Below are calculated values for 10 crystals that contain germanium. The table gives the formation energies, computed with PBEsol in SIESTA. The calculations do not give the mean atomic mass. It is derived from the formula of each crystal. The calculations give no answer on whether all these crystals can be made. Some of them are only hypothetical.

| crystal | structure | mean atomic mass (u) | formation energy (eV/atom) |
|---|---|---|---|
| Si2GeSnO8 | C2 | 31 | -1.9986 |
| GeO2 | P6_322 | 35 | -1.5118 |
| Ti5Ge3 | P6_3/mcm | 57 | -0.7702 |
| Zn2Cu4SiGeS8 | C2 | 46 | -0.5330 |
| NiPtSiGe | Pm | 89 | -0.5167 |
| CoNiSiGe | P2_1/m | 55 | -0.4257 |
| Ni2Pd2SiGe3 | Pm | 72 | -0.4230 |
| Ta2NbSi2Ge4 | C222 | 89 | -0.4074 |
| Ta5Ge3 | P6_3/mcm | 140 | -0.3101 |
| NiGe | P6/mmm | 66 | -0.2172 |

In general, a higher mean atomic mass goes with a higher formation energy. NiPtSiGe and NiGe go against this. NiPtSiGe has a higher mean atomic mass (89 u against 66 u), yet its formation energy is lower (-0.5167 eV/atom against -0.2172 eV/atom).